The table lists the maximum atomic spin moment and gap between filled and empty levels of 14 point defects in crystals that contain silicon. All values were calculated with PBE0@PBE in GPAW. The structures used here come from an earlier relaxation with r2SCAN.

```
crystal    crystal structure                                               defect  max. spin moment of an atom (μB)  gap between filled and empty levels (eV)
Si2GeO6                   C2                                               25% Ga                             0.142                                      0.81
La2Si2O7              P2_1/m                           Cl-doped, cell of 44 atoms                             0.129                                      1.60
Si3Ge3N8                  R3  N vacancy (next to 1 Ge and 2 Si), cell of 27 atoms                             0.195                                      1.73
Si2GeN4                   Pm                           Sb-doped, cell of 28 atoms                             0.168                                      2.02
YTaSi2O8                 I-4           Si vacancy (site 1 of 2), cell of 23 atoms                             0.432                                      2.02
SiGeN2O                   Cc  N vacancy (next to 2 Ge and 1 Si), cell of 29 atoms                             0.179                                      2.05
Si2N2O                Cmc2_1                           Sb-doped, cell of 30 atoms                             0.199                                      2.32
SiO2                P4_12_12                                               25% Sb                             0.197                                      2.35
SiGe5N8                   Pm                            C-doped, cell of 28 atoms                             0.241                                      2.60
Si5GeN8                   Pm                            C-doped, cell of 28 atoms                             0.225                                      2.72
Hf2SiGeO8                I-4                           Ta-doped, cell of 24 atoms                             0.721                                      3.07
Li2SiO3               Cmc2_1                         Si vacancy, cell of 35 atoms                             0.560                                      3.24
Cs2SiF6                Fm-3m                          F vacancy, cell of 35 atoms                             0.220                                      3.36
SnSiO4                  Cmmm                                              6.25% N                             0.310                                      4.03
```

The maximum atomic spin moment and the gap between filled and empty levels mostly rise together. A crystal with a larger maximum atomic spin moment usually has a larger gap between filled and empty levels. The trend has exceptions. One is the Si vacancy in YTaSi2O8. Its maximum atomic spin moment is 0.432 μB, above the 0.220 μB of the F vacancy in Cs2SiF6. But its gap between filled and empty levels, 2.02 eV, is smaller than the 3.36 eV of the F vacancy in Cs2SiF6. Ta-doped Hf2SiGeO8 and SnSiO4 with 6.25% N give a second exception. Ta-doped Hf2SiGeO8 has the larger maximum atomic spin moment, 0.721 μB against 0.310 μB. Yet its gap between filled and empty levels is smaller, at 3.07 eV against 4.03 eV for SnSiO4 with 6.25% N. The gap between filled and empty levels ranges from 0.81 eV for Si2GeO6 with 25% Ga to 4.03 eV for SnSiO4 with 6.25% N.